### Comparing effective hole mass and volume per atom in crystals of space group P1

Using VASP 6.6.1 with r2SCAN, the effective hole mass and volume per atom were calculated for 8 crystals of space group P1. The table below shows what came out.

```
crystal         hole mass (mₑ)  volume per atom (Å³)
Sn4Se5S3                   0.6                  31.1
Rb4B4Se5S7                 1.3                  25.3
Hf3TiSe8                   0.3                  22.2
SiGeS3O                    1.4                  21.4
Al2Ga4AsP5                 0.3                  20.7
Zn5CdW2N8                  1.4                  12.7
Sc2TaNbO8                  2.5                  11.8
Zn3CdSi2Ge2O12             2.2                   9.1
```

Comparing any two crystals in the table, the one with the larger effective hole mass will usually have the smaller volume per atom. This is a general pattern rather than a rule without exceptions. One exception is given by Rb4B4Se5S7 and Al2Ga4AsP5, with values of effective hole mass of 1.3 mₑ and 0.3 mₑ and values of volume per atom of 25.3 Å³ and 20.7 Å³. Here the crystal with the larger effective hole mass, Rb4B4Se5S7, has the larger volume per atom.